Table of ionisation energy, band gap and electron affinity for films that contain selenium

Listed here are 9 films that contain selenium with their ionisation energy, band gap and electron affinity, calculated at the PBE level using GPAW 26.7.0. I took the structures from an earlier relaxation with PBEsol.

```
crystal          crystal structure                     film  ionisation energy (eV)  band gap (eV)  electron affinity (eV)
MgZnSe2(11-20)                P3m1                    4.1 Å                    6.21           2.93                    3.27
ZnCdSe2(11-20)                P3m1                    4.1 Å                    5.94           2.41                    3.54
GaCuSeS(010)                    Cc                    3.8 Å                    5.64           2.09                    3.56
MgCd3Se2S2(010)                 Cm                    6.3 Å                    5.84           1.97                    3.87
Bi2SeO2(101)                I4/mmm                    7.4 Å                    4.48           1.71                    2.77
Ti2SeO3(001)                     –   9 Å, Se at the surface                    6.64           1.67                    4.97
Zn3Te2Se(10-10)                  –  11 Å, Se at the surface                    5.38           1.59                    3.79
NaBiSe2(11-20)                 R3m                    4.9 Å                    5.36           1.45                    3.91
MgHgTeSe(11-20)               P3m1                    8.9 Å                    5.68           1.37                    4.31
```

Of the crystals in the table, Ti2SeO3(001) has the largest electron affinity (4.97 eV) and Bi2SeO2(101) the smallest (2.77 eV). Crystals with a larger band gap mostly have a smaller electron affinity. Compared with Bi2SeO2(101), ZnCdSe2(11-20) has a larger band gap, 2.41 eV against 1.71 eV. Its electron affinity, however, is larger: 3.54 eV for ZnCdSe2(11-20) and 2.77 eV for Bi2SeO2(101).